Calculated density and mean nearest-neighbour distance for 13 crystals that contain gallium (PET-OMAD-S+D3(BJ), UPET). The mean atomic mass is not a calculated result but follows from the formula.

```
crystal       structure  density (g/cm³)  mean atomic mass (u)  mean nearest-neighbour distance (Å)
AlGaO3              R3c             5.35                  28.9                               1.8759
AlGaO3              R32             5.34                  28.9                               1.8883
GaB3N4             Imm2             3.17                  19.8                               1.5030
AlGa3B4P4N4       P-6m2             3.42                  28.7                               1.8285
Ga2O3              C2/m             5.98                  37.5                               1.8598
Ga3InN4          Pmc2_1             6.52                  47.5                               1.9581
Al3Ga2As3P2         R3m             3.98                  50.7                               2.3826
GaAlN2              R3m             4.82                  31.2                               1.8954
GaInN2            P-4m2             6.74                  53.1                               2.0029
Y3AlGa3InN8          Pm             5.49                  45.6                               1.9981
Ga2S3                Cc             3.87                  47.1                               2.2374
AlGaO3             C2/m             4.93                  28.9                               1.8393
GaCuPCl      I2_12_12_1             4.27                  49.9                               2.2632
```

Of all entries, Al3Ga2As3P2 shows the largest mean nearest-neighbour distance (2.3826 Å) and GaB3N4 the smallest (1.5030 Å). Where the mean nearest-neighbour distance is larger, the mean atomic mass tends to be higher as well. Against the trend, AlGaO3 (R32) has a mean atomic mass of 28.9 u, lower than the 37.5 u of Ga2O3, even though its mean nearest-neighbour distance of 1.8883 Å is larger than the 1.8598 Å of Ga2O3. GaCuPCl and GaInN2 also go against the trend. GaCuPCl has the larger mean nearest-neighbour distance (2.2632 Å against 2.0029 Å), yet its mean atomic mass is lower (49.9 u against 53.1 u).